### Data on point defects in crystals that contain aluminium: maximum atomic spin moment and distance to the site's neighbours

The table below lists the maximum atomic spin moment and distance to the site's neighbours of 18 point defects in crystals that contain aluminium, calculated with PBE in the unnamed code.

```
crystal      crystal structure                             defect  max. spin moment of an atom (μB)  mean distance to neighbours (Å)
AlAs               zinc blende         Eu-doped, cell of 54 atoms                              6.47                             2.81
Al2TeSe                      –  Bi-doped, sheet, cell of 48 atoms                              0.15                             2.75
Al3CoNiPt                 C2/m         Ir-doped, cell of 24 atoms                              0.67                             2.73
Al2NiCu                     Cm                           11.1% Fe                              0.89                             2.66
Al2CoNi                Heusler         Pd-doped, cell of 32 atoms                              0.63                             2.57
Al2S3                     P6_1         As-doped, cell of 30 atoms                              0.27                             2.53
Al2FeB6                   R-3m                             25% Ge                              1.77                             2.43
Cr4AlCuS8                F-43m         Ni-doped, cell of 28 atoms                              2.65                             2.37
InAlN2                      Cm         Si-doped, cell of 36 atoms                              0.20                             2.36
Sr6AlGaN6                  P-6         Si-doped, cell of 28 atoms                              0.18                             2.34
AlGa3O6                     Cm         Pb-doped, cell of 30 atoms                              0.17                             2.17
AlGaIn2N4                   Pm          C-doped, cell of 32 atoms                              0.21                             2.10
TaNbAl2N4O2                 P1                              25% C                              0.40                             1.99
Al2Ga3InN6                  Cm          C-doped, cell of 36 atoms                              0.26                             1.98
ZnAl6SiN8                   Pm          C-doped, cell of 32 atoms                              0.31                             1.98
GaAlN2                    P3m1         Fe-doped, cell of 32 atoms                              3.44                             1.97
AlNi2O4               I4_1/amd         Co-doped, cell of 28 atoms                              1.37                             1.93
Al2O3                     C2/m                           12.5% Ge                              0.16                             1.91
```

Among these crystals, the largest distance to the site's neighbours belongs to Eu-doped AlAs, at 2.81 Å, and the smallest to Al2O3 with 12.5% Ge, at 1.91 Å. Sorting the entries by distance to the site's neighbours gives no recognizable pattern in the maximum atomic spin moment. A close match in distance to the site's neighbours does not mean a close match in maximum atomic spin moment: TaNbAl2N4O2 with 25% C and Fe-doped GaAlN2 have 1.99 Å and 1.97 Å, but 0.40 μB and 3.44 μB.